In the table below are the volume per atom, density, lattice parameter c and band gap of 6 crystals of space group Cm. These values were not taken from elsewhere but calculated by us with revPBE+D3 in SIESTA.

```
crystal,volume per atom (Å³),density (g/cm³),c (Å),band gap (eV)
Al3GaO6,9.76,4.199,5.697,3.7
AlGa3O6,10.48,5.264,5.820,2.5
AlInO3,11.33,5.561,5.976,1.9
ZnBe2CdTe2Se2,23.43,5.394,6.996,1.6
Al2SbAs,26.30,3.957,7.285,1.1
Al2SbP,24.66,3.480,7.135,0.9
```

Among these crystals, Al2SbAs has the largest lattice parameter c, at 7.285 Å, while Al3GaO6 has the smallest, at 5.697 Å. The ranking by volume per atom reproduces the ranking by lattice parameter c exactly. If we group together the 3 crystals that contain oxygen, their mean lattice parameter c comes to 5.831 Å, while the other crystals average 7.139 Å.